The following table summarizes calculated density of states near the Fermi level and net spin moment per atom for 6 elemental crystals. The calculations employed WC as implemented in Elk. The crystal structures entering these calculations had been optimized with PBE.

| crystal | structure | DOS within 0.2 eV of the Fermi level (states/eV per atom) | net moment per atom (μB) |
|---|---|---|---|
| Fe | bcc | 0.978 | 2.137 |
| Ir | bcc | 1.809 | 0.494 |
| Co | fcc | 1.191 | 1.650 |
| Ni | bcc | 1.699 | 0.567 |
| Ni | fcc | 1.692 | 0.650 |
| Mn | bcc | 2.089 | 0.826 |

Crystals with a larger net spin moment per atom tend to have a lower density of states near the Fermi level. A counterexample is given by Mn and Ni (bcc). With a net spin moment per atom of 0.826 μB, Mn exceeds Ni (bcc) (0.567 μB) in this respect, but its density of states near the Fermi level, 2.089 states/eV per atom, is higher than the 1.699 states/eV per atom found for Ni (bcc). The largest net spin moment per atom in the table, 2.137 μB, belongs to Fe, and the smallest, 0.494 μB, to Ir.